We calculated the density, band gap and mean nearest-neighbour distance for 7 crystals that contain selenium with optB88-vdW in Quantum ESPRESSO, and the results are listed below. You do not need a calculation for the mean atomic mass: it comes straight from the formula.

```
crystal,structure,density (g/cm³),mean atomic mass (u),band gap (eV),mean nearest-neighbour distance (Å)
CuSe,P4_2/mmc,5.56,71,0.0,2.424
CoSe,NiAs type,7.78,69,0.0,2.458
HgSe,rock salt,9.54,140,0.0,2.898
ZrSe2,CdI2 type,5.35,83,0.3,2.704
SbAsTeSe2,R3m,5.86,96,0.4,2.820
BiSbTeSe2,R3m,6.72,123,0.4,2.942
Na3CaYSe4,P-43m,3.08,57,2.5,2.811
```

As a general tendency, the mean nearest-neighbour distance is larger where the mean atomic mass is higher. The trend is not followed by CuSe and Na3CaYSe4. The mean atomic mass of CuSe is higher (71 u, against 57 u for Na3CaYSe4), while the mean nearest-neighbour distance of CuSe, at 2.424 Å, is smaller than the 2.811 Å of Na3CaYSe4. The largest mean nearest-neighbour distance belongs to BiSbTeSe2 (2.942 Å), and the smallest to CuSe (2.424 Å).